Table of minimum direct gap, elastic constant C12 and elastic constant C11 for crystals that contain oxygen

For 10 crystals that contain oxygen, the minimum direct gap, elastic constant C12 and elastic constant C11 were calculated with PBEsol using VASP 6.6.1, and the results are collected below.

```
crystal      structure  minimum direct gap (eV)  C12 (GPa)  C11 (GPa)
Mg3Al2O6           R3m                     3.64      150.5        241
HgAs2O6          P-31m                     1.42      145.8        299
ZnO        zinc blende                     0.58      132.7        170
CaTi2SnO6        Fm-3m                     1.49      115.7        340
Mg4TiSiO8        F-43m                     4.65      115.4        281
TiSO             P2_13                     1.64      109.7        243
RbAlO2           Fd-3m                     3.36       84.8        119
TiPbTeO2          P4mm                     0.72       70.3        189
ZnWO4            F-43m                     5.08       63.1         75
TlCuO           P4_322                     0.44       49.4         53
```

- The minimum direct gap does not follow the elastic constant C11 in any clear way here.
- The minimum direct gap ranges from 0.44 eV for TlCuO up to 5.08 eV for ZnWO4.
- Take Mg3Al2O6 and TiSO: their elastic constant C11 hardly differs (241 GPa versus 243 GPa), yet their minimum direct gap is 3.64 eV and 1.64 eV.

Not every crystal here has necessarily been made. Calculations like these cannot tell which ones can be, and some exist only on paper.